## Films that contain niobium, surface energy and mean nearest-neighbour distance

Calculated surface energy and mean nearest-neighbour distance of 13 films that contain niobium are given below. Method: MACE-MPA-0. Program: MACE 0.3.16.

```
crystal           crystal structure    film  surface energy (J/m²)  mean nearest-neighbour distance (Å)
TaNbGa6(110)                   Cmme   9.2 Å                   1.16                                2.636
TiNbGe4(110)                   F222   8.6 Å                   1.83                                2.624
NbAl5(10-10)                 P6_322  13.0 Å                   1.92                                2.751
ZrHfTa2NbC5(010)               Imm2   4.5 Å                   1.98                                2.166
Nb2AsP(010)                    Imm2   6.9 Å                   2.14                                2.511
NbCo3(0001)                P6_3/mmc   6.2 Å                   2.18                                2.513
NbV(100)                       Cmmm   9.6 Å                   2.25                                2.624
NbC(10-10)                NiAs type  10.8 Å                   2.29                                2.208
NbN(11-20)                  WC type  10.4 Å                   2.39                                2.166
Nb2WMo2(010)                   Fmm2   9.1 Å                   2.59                                2.718
NbReSi(10-10)                 P-62m  17.9 Å                   2.60                                2.527
Zr3NbC2N2(11-20)               R-3m   8.1 Å                   2.67                                2.195
NbWMo(010)                     Fmm2   6.8 Å                   2.76                                2.720
```

The mean nearest-neighbour distance of TaNbGa6(110) (2.636 Å) is close to that of NbV(100) (2.624 Å). Their surface energies differ clearly: 1.16 J/m² against 2.25 J/m². In this table, surface energy does not follow mean nearest-neighbour distance in any clear way.